# Computed distance to the site's neighbours, change in volume per atom and density of states near the Fermi level, point defects in crystals that contain nitrogen

This table holds distance to the site's neighbours, change in volume per atom and density of states near the Fermi level of 12 point defects in crystals that contain nitrogen, all worked out by calculation in Quantum ESPRESSO 7.5 with PBE.

| crystal | crystal structure | defect | mean distance to neighbours (Å) | change in volume (%) | DOS within 0.4 eV of the Fermi level (states/eV per atom) |
|---|---|---|---|---|---|
| TiN | rock salt | Nb-doped, cell of 32 atoms | 2.173 | 0.905 | 0.42 |
| Zr2HfTiN4 | Cmmm | 25% C | 2.250 | 1.605 | 0.32 |
| MoN | P6_3mc | 12.5% B | 2.189 | 1.105 | 0.48 |
| Ta3NbN4 | Pm | 16.7% Zr | 2.183 | 2.140 | 0.32 |
| Zr2AlN | P6_3/mmc | O-doped, cell of 32 atoms | 2.302 | −0.185 | 0.40 |
| Zr2HfN3 | P-3m1 | 25% Na | 2.591 | 2.251 | 0.28 |
| NbMoCN | P3m1 | Hf-doped, cell of 36 atoms | 2.274 | 0.692 | 0.37 |
| Zr4C3N | R-3m | F-doped, cell of 32 atoms | 2.476 | 1.023 | 0.24 |
| Hf2CrN3 | P-3m1 | 12.5% Zr | 2.277 | 0.305 | 0.33 |
| Ba3N | P6_3/mcm | 5.56% Ca | 2.416 | −1.926 | 0.88 |
| Cs3Y3N2 | P-62m | S-doped, cell of 24 atoms | 2.795 | 0.212 | 1.06 |
| Hf4C3N | R-3m | Cl-doped, cell of 32 atoms | 2.501 | 2.154 | 0.23 |

A larger change in volume per atom tends to go with a lower density of states near the Fermi level, though not in every case. MoN with 12.5% B and Hf2CrN3 with 12.5% Zr are an exception. The change in volume per atom of MoN with 12.5% B, 1.105 %, exceeds that of Hf2CrN3 with 12.5% Zr, 0.305 %, yet the density of states near the Fermi level of MoN with 12.5% B is higher: 0.48 states/eV per atom against 0.33 states/eV per atom. Ta3NbN4 with 16.7% Zr and F-doped Zr4C3N give one more counter-example. With the larger change in volume per atom of the two, 2.140 % against 1.023 %, Ta3NbN4 with 16.7% Zr still has the higher density of states near the Fermi level: 0.32 states/eV per atom against 0.24 states/eV per atom. S-doped Cs3Y3N2 has the highest density of states near the Fermi level in the table, at 1.06 states/eV per atom, and Cl-doped Hf4C3N the lowest, at 0.23 states/eV per atom. Taking the 4 crystals that contain hafnium, the density of states near the Fermi level averages 0.29 states/eV per atom, against 0.52 states/eV per atom for the remainder.